Using UPET at the PET-OMat-S level, we have calculated the outward shift of the neighbours and maximum shift of a host atom of 9 gallium vacancies, and the table below sets them side by side.

\begin{tabular}{lrrrr}
\hline
crystal & crystal structure & defect & mean outward shift of neighbours (Å) & max. shift of a host atom (Å) \\
\hline
Ga2Pt & antifluorite & Ga vacancy, cell of 23 atoms & 0.07 & 0.08 \\
Ga3AlAs4 & Pm-3m & Ga vacancy, cell of 31 atoms & 0.09 & 0.11 \\
AlGa3O6 & Cm & Ga vacancy (site 3 of 3), cell of 29 atoms & 0.10 & 0.21 \\
ScAl3Ga2N6 & Cm & Ga vacancy (site 1 of 2), cell of 35 atoms & 0.17 & 0.23 \\
GaAs & I-4m2 & Ga vacancy, −2\% biaxial strain in the (001) plane, cell of 31 atoms & -0.27 & 0.28 \\
GaInAsP & I2\_12\_12\_1 & Ga vacancy, cell of 31 atoms & -0.22 & 0.40 \\
GaInAs2 & R3m & Ga vacancy (site 2 of 2), cell of 31 atoms & -0.15 & 0.45 \\
Ga13C2 & R-3m & Ga vacancy (next to 6 Ga), cell of 29 atoms & -0.21 & 0.50 \\
Ga4In2SeS5 & – & Ga vacancy (site 3 of 4), sheet, cell of 35 atoms & -0.68 & 1.19 \\
\hline
\end{tabular}

The maximum shift of a host atom is largest for the Ga vacancy in Ga4In2SeS5, where it reaches 1.19 Å, and smallest for the Ga vacancy in Ga2Pt, where it comes to 0.08 Å. In most cases, a crystal with a larger maximum shift of a host atom has a smaller outward shift of the neighbours, though this should be read as a tendency rather than a strict rule. The tendency does not hold for the Ga vacancy in ScAl3Ga2N6 and the Ga vacancy in Ga2Pt. With a larger maximum shift of a host atom (0.23 Å against 0.08 Å), the Ga vacancy in ScAl3Ga2N6 still has a larger outward shift of the neighbours (0.17 Å against 0.07 Å). Another case of this kind is the Ga vacancy in GaInAs2 set beside the Ga vacancy in GaAs: the maximum shift of a host atom of the Ga vacancy in GaInAs2 is larger (0.45 Å versus 0.28 Å), whereas its outward shift of the neighbours is larger, −0.15 Å against −0.27 Å for the Ga vacancy in GaAs. Splitting the table into the 3 crystals that contain indium and those that do not, we find mean values of the maximum shift of a host atom of 0.68 Å and 0.24 Å respectively.